## Minimum direct gaps of crystals that contain magnesium

Below you'll find 9 crystals that contain magnesium with their minimum direct gaps. These are calculated values. The method was LDA, run in GPAW. The geometries come from an earlier relaxation with PBE+D3(BJ). That is not the method behind the values here. Unlike the other columns, the mean atomic mass is fixed by the formula.

| crystal | minimum direct gap (eV) | mean atomic mass (u) |
|---|---|---|
| MgCl2 (CdI2 type) | 5.2 | 32 |
| MgCl2 (Ibam) | 4.5 | 32 |
| MgH2O2 (P-3m1) | 4.3 | 12 |
| CaMgBr2Cl2 (Cm) | 4.2 | 49 |
| MgPbO2 (P4mm) | 2.3 | 66 |
| MgSnO2 (Amm2) | 1.3 | 44 |
| MgPbO2 (Amm2) | 1.2 | 66 |
| MgSbSe3 (R-3) | 0.9 | 77 |
| Mg2SiSe6S (R3) | 0.9 | 58 |

Crystals with a larger minimum direct gap mostly have a lower mean atomic mass. It is a tendency, not a strict rule. MgCl2 (CdI2 type) is one case that doesn't fit. Its minimum direct gap of 5.2 eV is larger than the 4.3 eV of MgH2O2. Its mean atomic mass of 32 u is higher than the 12 u of MgH2O2. The 3 crystals that contain chlorine have a mean minimum direct gap of 4.6 eV. The others average 1.8 eV.